Calculated values of band gaps for 8 crystals that contain lanthanum follow. Method: PBE, program: GPAW. The column of mean atomic mass was taken from the formulas, not computed.

\begin{tabular}{lrr}
\hline
crystal & mean atomic mass (u) & band gap (eV) \\
\hline
LaOF (half-Heusler) & 57.97 & 4.84 \\
La2YTaO7 (Cmmm) & 59.97 & 3.29 \\
KLaZr2O6 (Fm-3m) & 45.64 & 2.48 \\
LaYH2O2 (P4/nmm) & 43.64 & 2.45 \\
KLaTe2 (R-3m) & 108.30 & 1.69 \\
KLaPt2Sb2 (Pmm2) & 135.28 & 0.00 \\
LiLaPbP2 (Pmmm) & 83.00 & 0.00 \\
LaCeAl2Si2 (Imm2) & 64.86 & 0.00 \\
\hline
\end{tabular}

A higher mean atomic mass tends to go with a smaller band gap in this set. Compare LaOF with LaYH2O2: mean atomic mass 57.97 u and 43.64 u, band gap 4.84 eV and 2.45 eV. Here the higher mean atomic mass comes with the larger band gap.